# Density and volume per atom of crystals with the wurtzite structure

For 14 crystals with the wurtzite structure, the table gives the density and volume per atom, as calculated with revPBE in VASP. Mean atomic mass: taken from the formula, not from the calculations.

```json
[
  {"crystal": "BN", "density (g/cm³)": 3.4, "mean atomic mass (u)": 12, "volume per atom (Å³)": 6.04},
  {"crystal": "SiC", "density (g/cm³)": 3.1, "mean atomic mass (u)": 20, "volume per atom (Å³)": 10.59},
  {"crystal": "AlN", "density (g/cm³)": 3.2, "mean atomic mass (u)": 20, "volume per atom (Å³)": 10.76},
  {"crystal": "BP", "density (g/cm³)": 2.9, "mean atomic mass (u)": 21, "volume per atom (Å³)": 11.89},
  {"crystal": "MgS", "density (g/cm³)": 2.0, "mean atomic mass (u)": 28, "volume per atom (Å³)": 23.59},
  {"crystal": "NaCl", "density (g/cm³)": 1.5, "mean atomic mass (u)": 29, "volume per atom (Å³)": 32.34},
  {"crystal": "ZnO", "density (g/cm³)": 5.3, "mean atomic mass (u)": 41, "volume per atom (Å³)": 12.73},
  {"crystal": "GaN", "density (g/cm³)": 5.8, "mean atomic mass (u)": 42, "volume per atom (Å³)": 11.95},
  {"crystal": "GaP", "density (g/cm³)": 3.9, "mean atomic mass (u)": 50, "volume per atom (Å³)": 21.24},
  {"crystal": "CdO", "density (g/cm³)": 6.1, "mean atomic mass (u)": 64, "volume per atom (Å³)": 17.56},
  {"crystal": "CdS", "density (g/cm³)": 4.5, "mean atomic mass (u)": 72, "volume per atom (Å³)": 26.93},
  {"crystal": "GaAs", "density (g/cm³)": 4.9, "mean atomic mass (u)": 72, "volume per atom (Å³)": 24.28},
  {"crystal": "MgTe", "density (g/cm³)": 3.6, "mean atomic mass (u)": 76, "volume per atom (Å³)": 35.33},
  {"crystal": "InAs", "density (g/cm³)": 5.2, "mean atomic mass (u)": 95, "volume per atom (Å³)": 30.35}
]
```

The volume per atom is largest for MgTe (35.33 Å³) and smallest for BN (6.04 Å³). The mean atomic mass tends to be higher where the volume per atom is larger. NaCl and CdO go against this. NaCl has the larger volume per atom (32.34 Å³ against 17.56 Å³), yet its mean atomic mass is lower: 29 u against 64 u. Down the group, the volume per atom rises throughout: BN 6.04 Å³, AlN 10.76 Å³, GaN 11.95 Å³.